## Calculated density of states near the Fermi level and minimum optical phonon frequency of crystals that contain hafnium

Calculations with r2SCAN, carried out in VASP, give the density of states near the Fermi level and minimum optical phonon frequency of the 11 crystals that contain hafnium listed below.

```
crystal    structure  DOS within 0.2 eV of the Fermi level (states/eV per atom)  min. optical phonon at Γ (cm⁻¹)
HfTiN2        P4/mmm                                                       0.40                           206.46
ZrHfC2        P4/mmm                                                       0.12                           179.09
HfTe         WC type                                                       0.13                           176.06
Hf2TiC3       I4/mmm                                                       0.12                           136.73
Hf2Cu         I4/mmm                                                       0.45                           126.73
HfSi            Cmmm                                                       0.42                            93.89
HfNi2    cubic Laves                                                       0.56                            92.38
Hf2N          rutile                                                       0.38                            21.39
HfTa2    cubic Laves                                                       2.21                           -53.89
HfHg2    cubic Laves                                                       0.96                           -64.59
HfMoN2        P4/mmm                                                       0.62                          -144.32
```

A tendency can be seen for the density of states near the Fermi level to be lower in crystals whose minimum optical phonon frequency is higher. For HfTiN2 and Hf2TiC3 the tendency does not hold. With 206.46 cm⁻¹, the minimum optical phonon frequency of HfTiN2 is higher than the 136.73 cm⁻¹ of Hf2TiC3, yet its density of states near the Fermi level, 0.40 states/eV per atom, is higher than 0.12 states/eV per atom. Of all the entries, HfTiN2 reaches the highest minimum optical phonon frequency and HfMoN2 the lowest minimum optical phonon frequency, at 206.46 cm⁻¹ and -144.32 cm⁻¹ respectively. In the table, negative phonon frequencies stand for imaginary frequencies, which indicate that the structure is not stable in this form.